Computed maximum gap near the Fermi level and defect formation energy of point defects in crystals that contain germanium

Each row of the table is one of 10 point defects in crystals that contain germanium. The columns hold maximum gap near the Fermi level and defect formation energy, and these were computed in VASP with r2SCAN.

| crystal | crystal structure | defect | max. gap near the Fermi level (eV) | defect formation energy (eV) |
|---|---|---|---|---|
| Si3Ge3N8 | P31c | Ge interstitial, cell of 29 atoms | 2.0 | 4.9 |
| Sc2GeTe4 | I-4m2 | Sc vacancy (site 1 of 2), cell of 34 atoms | 0.7 | 4.1 |
| Si3GeO8 | P2/m | Si-on-Ge antisite, cell of 48 atoms | 5.0 | −3.3 |
| Si2GeSnO8 | C2 | O vacancy (site 2 of 4), cell of 23 atoms | 3.9 | 4.2 |
| ZnGeP2 | I-42d | Cu interstitial, cell of 33 atoms | 0.9 | 2.1 |
| GeSnSeS | R3m | Ge vacancy, cell of 27 atoms | 0.4 | 0.3 |
| IrGeP | Pmn2_1 | Ge vacancy, cell of 23 atoms | 0.3 | 2.7 |
| GeSnO4 | Pnc2 | O vacancy (next to 1 Ge and 2 Sn), cell of 23 atoms | 1.8 | 4.3 |
| CsGeI3 | R3m | I vacancy, cell of 44 atoms | 1.2 | 2.5 |
| Si14GeSn | P-42m | Si vacancy (site 3 of 5), cell of 31 atoms | 0.8 | 3.0 |

The highest defect formation energy in this set belongs to the Ge interstitial in Si3Ge3N8, and the lowest defect formation energy belongs to the Si-on-Ge antisite in Si3GeO8. Their values are 4.9 eV and −3.3 eV. We find no clear trend connecting defect formation energy and maximum gap near the Fermi level for these crystals. The defects are neutral. Their energies are for atoms exchanged with the pure elements.